I calculated the change in volume per atom and distance to the site's neighbours of 10 point defects in crystals that contain germanium with MACE-MPA-0 in MACE 0.3.16 and list the results in the table below.

| crystal | crystal structure | defect | change in volume (%) | mean distance to neighbours (Å) |
|---|---|---|---|---|
| GeTe | R3m | V-doped, cell of 32 atoms | -1.4 | 2.9411 |
| GeNi2O4 | spinel | Ga-doped, cell of 28 atoms | -0.4 | 1.8852 |
| Ge3C | Cm | 3.7% Al | -0.3 | 1.9594 |
| SiGe5 | P3m1 | 10% Ga | 0.0 | 2.4653 |
| Hf3Ge2 | P4/mbm | 8.33% Zr | 0.3 | 2.7950 |
| Ge2TeSe | Cm | 25% Bi, −1% biaxial strain in the (010) plane | 0.8 | 2.9588 |
| Si3Ge | Pmm2 | 5.56% Ga | 0.9 | 2.3961 |
| Si3Ge2 | R-3m | Sb-doped, cell of 30 atoms | 1.6 | 2.6218 |
| Si2GeN4 | P2_1/m | 12.5% C | 2.3 | 1.8412 |
| GeO2 | Pbcn | 12.5% Ag | 3.7 | 2.0724 |

Sorting the crystals by change in volume per atom reveals no clear pattern in the distance to the site's neighbours. The distance to the site's neighbours ranges from 1.8412 Å for Si2GeN4 with 12.5% C to 2.9588 Å for Ge2TeSe with 25% Bi.